This memo covers 16 crystals of four elements. For each one the table gives volume per atom and effective hole mass, as calculated with PBE in VASP 6.6.1.

\begin{tabular}{lrrr}
\hline
crystal & structure & volume per atom (Å³) & hole mass (mₑ) \\
\hline
CsRbLi4Cl6 & C2/m & 24.5 & 1.276 \\
Al3In2As4P & Cm & 25.2 & 0.405 \\
CeGa2PbO6 & R32 & 12.1 & 1.861 \\
AlInAsP & Pm & 24.9 & 0.161 \\
MgCdSe2O8 & C2/m & 13.9 & 1.868 \\
K2LaLuS4 & C2/m & 27.2 & 0.671 \\
CdHgC2O6 & R-3 & 12.5 & 1.732 \\
MgGaInO4 & Imma & 12.0 & 1.395 \\
Mg2ZnHgTe4 & I-4 & 33.7 & 0.264 \\
MgSi2GeO6 & R3 & 13.1 & 1.706 \\
RbZr2InO6 & I-42m & 13.7 & 1.457 \\
Mg3Zn2CdTe6 & P3m1 & 33.1 & 0.340 \\
Zn2GeSnN4 & Pc & 12.8 & 0.274 \\
Rb2SnPbI6 & P4/mmm & 50.9 & 0.092 \\
Na2SnPbI6 & P4/m & 45.8 & 0.169 \\
YAl2BN4 & P3m1 & 11.2 & 0.693 \\
\hline
\end{tabular}

Sorting by effective hole mass mostly sorts by volume per atom in reverse: crystals with a larger effective hole mass generally show a smaller volume per atom. MgCdSe2O8 and YAl2BN4 are a case where it does not hold. MgCdSe2O8 has 1.868 mₑ for effective hole mass and YAl2BN4 has 0.693 mₑ, yet the volume per atom of MgCdSe2O8 is larger, at 13.9 Å³ against 11.2 Å³.

If we split the table, the 6 crystals that contain oxygen come to 1.670 mₑ on average for effective hole mass, and the remaining ones to 0.434 mₑ. MgCdSe2O8 comes out on top for effective hole mass with 1.868 mₑ, while Rb2SnPbI6 sits at the bottom with 0.092 mₑ.